## Crystals that contain titanium: maximum instantaneous d-shell moment and maximum lasting d-shell moment

We calculated the maximum instantaneous d-shell moment and maximum lasting d-shell moment of 17 crystals that contain titanium with PBEsol+DMFT, using w2dynamics, and collect the values below. The crystal structures had been relaxed with r2SCAN before these calculations. The calculations assume a paramagnet at 600 K.

```
crystal	max. instantaneous moment of a d shell (μB)	max. lasting moment of a d shell (μB)
Ti2FeNiO6 (R3)	3.8	3.805
TiCrSiC3 (P3m1)	2.2	1.360
TiVO4 (P2_12_12_1)	1.6	0.963
TiVS4 (I4_1md)	1.9	0.568
Ti3Cu4 (I4/mmm)	1.7	0.385
TiAl (Pmma)	1.7	0.291
TiNbCo4 (F-43m)	1.8	0.275
ScTi5 (P-62m)	1.7	0.165
TiMnAlPt (F-43m)	1.8	0.144
Ti2InN (P6_3/mmc)	1.6	0.135
TiTaV2Ge2 (P4mm)	1.8	0.116
Ti3N (P6_322)	1.6	0.104
Sc2TiN3 (P-3m1)	1.4	0.089
Ti2TaSi6 (C222)	1.6	0.085
CaTiN2 (P3m1)	1.3	0.053
ZrTi3C4 (Cmmm)	1.5	0.000
TiC (WC type)	1.5	0.000
```

The maximum lasting d-shell moment and the maximum instantaneous d-shell moment tend to move together. Where the maximum lasting d-shell moment is larger, the maximum instantaneous d-shell moment is mostly larger too. An exception appears between TiVO4 (maximum lasting d-shell moment 0.963 μB, maximum instantaneous d-shell moment 1.6 μB) and TiTaV2Ge2 (maximum lasting d-shell moment 0.116 μB, maximum instantaneous d-shell moment 1.8 μB). The maximum lasting d-shell moment is larger for TiVO4, but its maximum instantaneous d-shell moment is smaller.